The mean nearest-neighbour distance, electron affinity and band gap reported here for 9 films with (10-10) faces are calculated values. I obtained them with r2SCAN+D3(BJ), as implemented in the unnamed code, and list them in the table.

| crystal | crystal structure | film | mean nearest-neighbour distance (Å) | electron affinity (eV) | band gap (eV) |
|---|---|---|---|---|---|
| ScInN2(10-10) | R-3m | 3.8 Å | 2.13 | 3.8 | 0.629 |
| CdCN2(10-10) | R-3m | 6.1 Å | 1.45 | 4.6 | 0.810 |
| In6SbAs2P3(10-10) | P31m | 6.5 Å | 2.57 | 4.2 | 1.182 |
| Mg2SnS3(10-10) | P-3m1 | 13.1 Å | 2.49 | 2.9 | 1.264 |
| AlCuO2(10-10) | P6_3/mmc | 12.3 Å | 1.85 | 3.1 | 1.751 |
| Si5S2O8(10-10) | – | 7 Å, S at the surface | 1.68 | 5.1 | 1.823 |
| Si5Se2O8(10-10) | – | 7 Å, Se at the surface | 1.73 | 4.5 | 1.862 |
| SiO2(10-10) | – | 7 Å, O at the surface | 1.56 | 4.9 | 2.752 |
| Li2SnF6(10-10) | P-31m | 17.5 Å | 1.96 | 2.9 | 6.398 |

Averaged over the 3 crystals that contain silicon, the electron affinity is 4.8 eV. For the other crystals the mean is 3.6 eV. On the whole, the mean nearest-neighbour distance falls as the electron affinity rises: where the electron affinity is larger, the mean nearest-neighbour distance is mostly smaller. An exception is In6SbAs2P3(10-10): its electron affinity of 4.2 eV is larger than that of Li2SnF6(10-10) (2.9 eV), but its mean nearest-neighbour distance is larger, 2.57 Å compared with 1.96 Å. A further exception is found for Si5S2O8(10-10) and CdCN2(10-10): Si5S2O8(10-10) has the larger electron affinity (5.1 eV against 4.6 eV), yet its mean nearest-neighbour distance of 1.68 Å is larger than the 1.45 Å of CdCN2(10-10).